The table lists the calculated electron affinity and minimum direct gap of 7 single layers, obtained with PBEsol in VASP 6.6.1.

| crystal | electron affinity (eV) | minimum direct gap (eV) |
|---|---|---|
| Na2SnH6O6 | 2.0 | 4.0 |
| SnSiO3 | 1.9 | 4.0 |
| Ba3SO6 | 1.4 | 3.1 |
| As2BrClO2 | 4.2 | 2.8 |
| MgGeBr5Cl | 5.4 | 1.8 |
| ZnAl2S4 | 3.6 | 1.7 |
| BiAsS3 | 4.5 | 1.4 |

Among these crystals the electron affinity is largest for MgGeBr5Cl (5.4 eV) and smallest for Ba3SO6 (1.4 eV). A larger minimum direct gap tends to go with a smaller electron affinity.

Na2SnH6O6 departs from this: its minimum direct gap is larger than that of Ba3SO6 (4.0 eV against 3.1 eV), yet its electron affinity is larger (2.0 eV against 1.4 eV). Crystals that contain oxygen, 4 in number, average an electron affinity of 2.4 eV, the others 4.5 eV.